**Table of mean nearest-neighbour distance and surface energy: films with (0001) faces that contain silver**

This table collects 7 films with (0001) faces that contain silver. Their mean nearest-neighbour distance and surface energy were calculated with LAMMPS at the EAM level.

| crystal | crystal structure | film | mean nearest-neighbour distance (Å) | surface energy (J/m²) |
|---|---|---|---|---|
| Ag2Au(0001) | CdI2 type | 21.7 Å | 2.859 | 0.783 |
| Ag3Au2(0001) | R-3m | 11.8 Å | 2.851 | 0.784 |
| AlAg(0001) | R-3m | 9.0 Å | 2.849 | 0.815 |
| Ag(0001) | hcp | 16.4 Å | 2.860 | 0.852 |
| Ag3Au(0001) | P6_3/mmc | 11.8 Å | 2.827 | 0.938 |
| Ag2Au7(0001) | P-31m | 14.2 Å | 2.818 | 1.038 |
| AgAu2(0001) | CdI2 type | 14.1 Å | 2.841 | 1.121 |

The largest mean nearest-neighbour distance in this set belongs to Ag(0001) (2.860 Å). The smallest belongs to Ag2Au7(0001) (2.818 Å). On the whole, mean nearest-neighbour distance and surface energy move in opposite directions here: a larger mean nearest-neighbour distance usually comes with a lower surface energy. The trend does not hold for Ag(0001) and Ag3Au2(0001). Ag(0001) has a larger mean nearest-neighbour distance than Ag3Au2(0001) (2.860 Å and 2.851 Å). Its surface energy of 0.852 J/m² is still higher than the 0.784 J/m² of Ag3Au2(0001).